The densities of crystals of two elements

In this section we turn to 13 crystals of two elements, whose densities were calculated with PBE+D4 using VASP and are set out in the table below. The column of mean atomic masses is derived from the formulae and does not depend on the calculations.

```
crystal,structure,density (g/cm³),mean atomic mass (u)
WC,rock salt,15.7,98
NbTe,CsCl type,9.4,110
MnAs,NiAs type,7.1,65
InSe,P-6m2,5.5,97
ScGa3,Cu3Au type,6.4,64
K2S,antifluorite,1.8,37
HfN,rock salt,13.9,96
TiB2,P6/mmm,4.6,23
ScRu3,Cu3Au type,9.8,87
ZnAu,CsCl type,14.0,131
HfB2,P6/mmm,11.4,67
AlC3,Cu3Au type,3.1,16
LaRu2,cubic Laves,10.1,114
```

The mean atomic mass broadly follows the density, so that crystals whose density is higher tend to have a mean atomic mass that is higher too. The tendency does not hold everywhere. Compared with NbTe, HfN has the higher density (13.9 g/cm³ against 9.4 g/cm³) but a mean atomic mass that is lower, 96 u against 110 u. The comparison between NbTe and HfN shows that heavier atoms do not by themselves mean a higher density. Each atom in NbTe occupies 19.5 Å³, in HfN only 11.5 Å³, and since density is mean atomic mass divided by volume per atom, this larger volume makes NbTe the less dense of the two. HfB2 and InSe form another such case. The density of HfB2 (11.4 g/cm³) is higher than that of InSe (5.5 g/cm³), and still the mean atomic mass of HfB2 is lower, at 67 u compared with 97 u. Although the atoms of InSe are heavier, InSe is the less dense of the two, because those atoms take up more room: the volume per atom is 29.3 Å³ for InSe against 9.7 Å³ for HfB2. Since density is the mean atomic mass divided by the volume per atom, this larger volume accounts for the result entirely.